Crystals of space group Immm: density of states near the Fermi level and Fermi velocity

Calculations with optB88-vdW in VASP gave density of states near the Fermi level and Fermi velocity for 10 crystals of space group Immm, as tabulated below. Before the calculations, each structure was relaxed with PBEsol.

| crystal | DOS within 0.2 eV of the Fermi level (states/eV per atom) | mean Fermi velocity (×10⁵ m/s) |
|---|---|---|
| HfNbSi2 | 0.40 | 6.31 |
| ZrNbSi2 | 0.45 | 6.06 |
| TaNbSi2 | 0.48 | 7.43 |
| TiNbSi2 | 0.49 | 5.25 |
| NbWSi2 | 0.56 | 6.81 |
| VPt2 | 0.70 | 4.62 |
| VCu2 | 0.72 | 2.70 |
| VNi2 | 0.85 | 3.56 |
| VAu2 | 1.08 | 2.24 |
| VCo2 | 1.45 | 2.36 |

Crystals with a higher density of states near the Fermi level mostly have a lower Fermi velocity. TaNbSi2 and HfNbSi2 do not fit this pattern. Density of states near the Fermi level is higher for TaNbSi2 (0.48 states/eV per atom against 0.40 states/eV per atom), while its Fermi velocity is higher (7.43 ×10⁵ m/s against 6.31 ×10⁵ m/s).

The highest density of states near the Fermi level in the table belongs to VCo2 at 1.45 states/eV per atom, the lowest to HfNbSi2 at 0.40 states/eV per atom. Of the crystals, 5 contain niobium. Their density of states near the Fermi level averages 0.48 states/eV per atom, against 0.96 states/eV per atom for the remainder. Going down the group gives a falling density of states near the Fermi level at every step: TiNbSi2 0.49 states/eV per atom, ZrNbSi2 0.45 states/eV per atom, HfNbSi2 0.40 states/eV per atom.